Listed below are 11 hafnium-doped crystals together with their substitution energy and density of states near the Fermi level. Each value is the result of a PBEsol calculation performed in VASP 6.6.1.

| crystal | crystal structure | defect | substitution energy (eV) | DOS within 0.4 eV of the Fermi level (states/eV per atom) |
|---|---|---|---|---|
| LaSb | rock salt | Hf-doped, cell of 32 atoms | 1.97 | 0.207 |
| TaAl3 | I4/mmm | Hf-doped, cell of 36 atoms | -0.26 | 0.210 |
| La2Zn17 | R-3m | Hf-doped, cell of 38 atoms | 1.80 | 0.249 |
| Ti3Ta3Al2C4 | P3m1 | Hf-doped, cell of 48 atoms | 0.15 | 0.334 |
| Ti3TaSi8 | Cm | Hf-doped, cell of 24 atoms | 0.12 | 0.338 |
| NbC | rock salt | Hf-doped, cell of 32 atoms | -0.74 | 0.355 |
| TiNbSi4 | Amm2 | Hf-doped, cell of 30 atoms | 0.25 | 0.401 |
| TiNiSi2 | Pmmm | Hf-doped, cell of 32 atoms | 0.41 | 0.499 |
| Ti6Ni16Ge7 | Fm-3m | Hf-doped, cell of 29 atoms | -0.47 | 0.694 |
| Ti2Cu | I4/mmm | Hf-doped, cell of 27 atoms | 0.07 | 0.765 |
| NaMg4Sc | F-43m | Hf-doped, cell of 24 atoms | 1.26 | 0.801 |

For the crystals listed, the substitution energy gives no reliable indication of the density of states near the Fermi level. Of the crystals in the table, Hf-doped LaSb has the highest substitution energy at 1.97 eV, and Hf-doped NbC the lowest at -0.74 eV. All defects are treated as neutral, and their energies refer to atoms exchanged with the pure elements.